The following density, volume per atom and formation energy of 11 crystals of space group P4/mmm that contain silicon come from calculations I ran in UPET with PET-OMat-S. The mean atomic mass is not a calculated result but follows directly from the formula.

```
crystal      density (g/cm³)  volume per atom (Å³)  mean atomic mass (u)  formation energy (eV/atom)
NiAuSi4                  6.4                  16.0                  61.3                       −0.01
Fe2Ni2Ir5Si             15.5                  13.1                 121.8                       −0.09
Co2SiGe                  7.8                  11.7                  54.6                       −0.23
PdPtSi2                 10.3                  14.4                  89.4                       −0.25
CoSi2                    5.0                  12.7                  38.4                       −0.34
CoRuSi4                  5.4                  14.1                  45.4                       −0.35
Mn2GaCo4Si               8.1                  11.4                  55.4                       −0.36
WMoSi4                   8.0                  13.6                  65.4                       −0.41
Ta2VMoSi8                7.3                  14.0                  61.1                       −0.41
HfNiSi2                  8.5                  14.3                  73.3                       −0.44
CoRuSi2                  7.6                  11.8                  54.0                       −0.50
```

As a rule, a higher mean atomic mass goes with a higher density in this table, with some exceptions. The tendency does not hold for NiAuSi4 and Co2SiGe. Although NiAuSi4 has the higher mean atomic mass, 61.3 u compared with 54.6 u, its density of 6.4 g/cm³ is lower than the 7.8 g/cm³ of Co2SiGe.

I attribute the lower density of NiAuSi4 to the room its atoms take up: the volume per atom is 16.0 Å³ for NiAuSi4 and 11.7 Å³ for Co2SiGe. Density is the mean atomic mass over the volume per atom, so this difference outweighs the heavier atoms of NiAuSi4. Averaged over the 3 crystals that contain nickel, the density is 10.1 g/cm³. For the rest it is 7.4 g/cm³. Of all entries, Fe2Ni2Ir5Si shows the highest density (15.5 g/cm³) and CoSi2 the lowest (5.0 g/cm³).